**Crystals that contain tantalum: elastic constant C44 and shear modulus**

The values below are calculated with PBE+D3(BJ) in the unnamed code and cover the elastic constant C44 and shear modulus of 9 crystals that contain tantalum.

<table>
<tr><th>crystal</th><th>structure</th><th>C44 (GPa)</th><th>shear modulus (GPa)</th></tr>
<tr><td>TaS2</td><td>CdI2 type</td><td>20.6</td><td>40.10</td></tr>
<tr><td>Ta3NbSeS7</td><td>P3m1</td><td>19.7</td><td>37.51</td></tr>
<tr><td>HfTaSe4</td><td>P-6m2</td><td>18.8</td><td>31.85</td></tr>
<tr><td>TaWSeS3</td><td>P3m1</td><td>14.4</td><td>38.25</td></tr>
<tr><td>TaMoSe2S2</td><td>P-6m2</td><td>14.3</td><td>35.48</td></tr>
<tr><td>Ta2Mo2TeSe7</td><td>P3m1</td><td>14.0</td><td>31.62</td></tr>
<tr><td>TaWS4</td><td>P-3m1</td><td>13.2</td><td>37.71</td></tr>
<tr><td>TaF5</td><td>I4/m</td><td>12.3</td><td>16.00</td></tr>
<tr><td>TaSe2</td><td>P6_3/mmc</td><td>9.2</td><td>26.41</td></tr>
</table>

In most cases, the crystal with the higher shear modulus also has the higher elastic constant C44. The tendency does not hold for TaWS4 and HfTaSe4. With a shear modulus of 37.71 GPa, TaWS4 exceeds HfTaSe4 (31.85 GPa) in this respect, but its elastic constant C44 of 13.2 GPa is lower than that of HfTaSe4, which is 18.8 GPa. TaWSeS3 and Ta3NbSeS7 form a further counterexample. Although TaWSeS3 has the higher shear modulus (38.25 GPa versus 37.51 GPa), it has a lower elastic constant C44, with 14.4 GPa against 19.7 GPa for Ta3NbSeS7. The highest elastic constant C44 belongs to TaS2, with 20.6 GPa. At the other end, the elastic constant C44 of TaSe2 is lowest, with 9.2 GPa.